The table below gives the density and c-axis Drude plasma energy of 10 crystals that contain lutetium. All values were calculated with r2SCAN in the unnamed plane-wave code.

```
crystal,structure,density (g/cm³),c-axis Drude plasma energy (eV)
Lu2Y2O,P4/mmm,7.71,3.496
LuCu2Si2,I4/mmm,7.92,4.470
LuNi2B2C,I4/mmm,8.68,4.651
Lu3Sb2S,P-3m1,8.87,2.507
LuRu2Si2,I4/mmm,8.93,5.375
LuZrN2,R-3m,9.74,6.220
LuB2,P6/mmm,9.79,5.690
Lu3N2,R-3m,11.10,1.784
LuAuSn,P6_3mc,11.97,1.205
LuAu2,I4/mmm,15.90,5.285
```

The highest c-axis Drude plasma energy in the table belongs to LuZrN2, at 6.220 eV. The lowest belongs to LuAuSn, at 1.205 eV. The c-axis Drude plasma energy does not follow the density in any clear way here. Compare Lu3Sb2S and LuRu2Si2. Their density is close (8.87 g/cm³ against 8.93 g/cm³), their c-axis Drude plasma energy is not (2.507 eV against 5.375 eV).